Below are 12 crystals that contain phosphorus with their bulk modulus, Debye temperature and density. All values are calculated, with PBE in the unnamed plane-wave code. These results say nothing about whether each crystal can be made. Some of the crystals have so far been described only on paper.

| crystal | structure | bulk modulus (GPa) | elastic Debye temperature (K) | density (g/cm³) |
|---|---|---|---|---|
| NbCrW2P2 | P4mm | 185.17 | 452.9 | 10.880 |
| OsSbP | Pmn2_1 | 159.16 | 405.5 | 10.351 |
| RuP2 | Pnnm | 188.89 | 638.8 | 6.133 |
| NiSnPF | P4/mmm | 63.33 | 286.8 | 5.416 |
| Ga4SbAs2P | P-42m | 58.10 | 315.4 | 4.934 |
| Ga7Sb3AsP3 | R3 | 58.52 | 317.6 | 4.887 |
| In3AsP2 | I-4m2 | 54.62 | 266.9 | 4.850 |
| AlInAsP | P3m1 | 62.58 | 322.6 | 4.136 |
| AlGaAsP | I2_12_12_1 | 71.68 | 402.4 | 3.792 |
| AlInP2 | Cm | 70.64 | 377.6 | 3.610 |
| ScP | rock salt | 97.67 | 540.5 | 3.364 |
| AlPO4 | I-4 | 21.90 | 428.8 | 2.102 |

In most pairs of crystals, the one with the higher bulk modulus also has the higher Debye temperature. I note NiSnPF and AlPO4 as one departure from the rule. The bulk modulus of NiSnPF (63.33 GPa) is higher than that of AlPO4 (21.90 GPa), and still its Debye temperature, 286.8 K, is lower than 428.8 K. For the crystals that contain arsenic, 5 in all, the Debye temperature averages 325.0 K, while the others average 447.3 K.